Each row is one of 9 point defects in crystals that contain molybdenum. The columns give the change in volume per atom and substitution energy. These are calculated values, obtained with PBE+D3(BJ) in VASP.

| crystal | crystal structure | defect | change in volume (%) | substitution energy (eV) |
|---|---|---|---|---|
| NbMo3S8 | Pmm2 | Al-doped, cell of 24 atoms | 1.577 | 3.1 |
| ReWMo2S8 | Pmm2 | Fe-doped, cell of 24 atoms | -1.024 | 2.7 |
| WMoTe2S2 | P3m1 | Bi-doped, cell of 36 atoms | -0.106 | 1.3 |
| TaMoSe4 | P-6m2 | W-doped, −0.75% biaxial strain in the (0001) plane, cell of 24 atoms | 0.059 | 0.4 |
| ReMo3Se3S5 | Pm | P-doped, cell of 24 atoms | -1.004 | 0.0 |
| TaMoTe2S2 | P-6m2 | I-doped, cell of 24 atoms | 2.178 | -0.3 |
| Mo4Te3Se5 | P3m1 | S-doped, cell of 36 atoms | -0.524 | -0.4 |
| WMoTeSe3 | P3m1 | Nb-doped, cell of 24 atoms | 0.513 | -0.8 |
| Mo4Te3SeS4 | Cm | Nb-doped, cell of 24 atoms | 0.226 | -1.0 |

I-doped TaMoTe2S2 has the largest change in volume per atom in the table, 2.178 %. Fe-doped ReWMo2S8 has the smallest change in volume per atom, -1.024 %. The change in volume per atom does not follow the substitution energy in any clear way in these data. Each defect is neutral. The reference for added or removed atoms is the pure element.